This table reports calculated density and volume per atom for 14 crystals of two elements. The calculations were made with PBE in the unnamed plane-wave code. The mean atomic mass in the table is not a result of the calculations but follows from the chemical formula.

```
crystal    structure  density (g/cm³)  mean atomic mass (u)  volume per atom (Å³)
Mg2Si3          R-3m              2.2                  26.6                 19.79
TiO2            I4/m              3.6                  26.6                 12.17
CsH3          I4/mmm              3.1                  34.0                 18.44
Zn3C4          Pm-3m              5.8                  34.9                 10.07
Sc3Al2         P-6m2              2.9                  37.8                 21.62
WC4           P6/mmm              5.0                  46.4                 15.30
BiO5           P-43m              5.8                  48.2                 13.88
KBr      zinc blende              1.9                  59.5                 51.26
Co5Ru          P-62m              9.7                  66.0                 11.34
SnSe          I4/mcm              3.6                  98.8                 45.40
AsI        CsCl type              6.4                 100.9                 25.99
PtSe2    cubic Laves             10.0                 117.7                 19.60
InSb              P1              6.8                 118.3                 28.73
W3O            Pm-3n             16.2                 141.9                 14.57
```

At 16.2 g/cm³, the density of W3O is the highest in the set. The lowest density belongs to KBr, with 1.9 g/cm³. Crystals with a higher density mostly have a higher mean atomic mass as well. The tendency does not hold for TiO2 and KBr. The density is 3.6 g/cm³ for TiO2 and 1.9 g/cm³ for KBr, so it is higher for TiO2, whereas the mean atomic mass of TiO2 (26.6 u) is lower than that of KBr (59.5 u). Although the atoms of KBr are heavier than those of TiO2, KBr has the lower density, because its volume per atom is 51.26 Å³ compared with 12.17 Å³.